The longitudinal speed of sound and elastic constant C33 of crystals of space group I4/mmm

For 11 crystals of space group I4/mmm, the longitudinal speed of sound and elastic constant C33 were calculated with PET-OMat-S, using UPET, and are collected in the table below.

```
crystal	longitudinal speed of sound (km/s)	C33 (GPa)
AgSn3	2.861	58.87
Li3AuCl4	3.397	29.39
Fe2NiPt	4.460	167.24
Cu8Pt	4.577	190.26
MnFe3Pd4	4.905	221.29
Ni2Cu2Rh	5.254	202.08
ZrH2	5.382	138.07
ThRu2Si2	5.449	238.66
Al7CuRu8	6.314	282.22
Al2Fe	7.523	195.20
Zr4CN3	7.833	470.71
```

On the whole, the elastic constant C33 and the longitudinal speed of sound rise together: where the elastic constant C33 is higher, the longitudinal speed of sound is mostly higher too. An exception can be seen in Cu8Pt and ZrH2. With an elastic constant C33 of 190.26 GPa against 138.07 GPa, Cu8Pt has the higher elastic constant C33, and still its longitudinal speed of sound is lower: 4.577 km/s against 5.382 km/s for ZrH2. With 7.833 km/s, the longitudinal speed of sound of Zr4CN3 is the highest in the table. The longitudinal speed of sound of AgSn3, 2.861 km/s, is the lowest.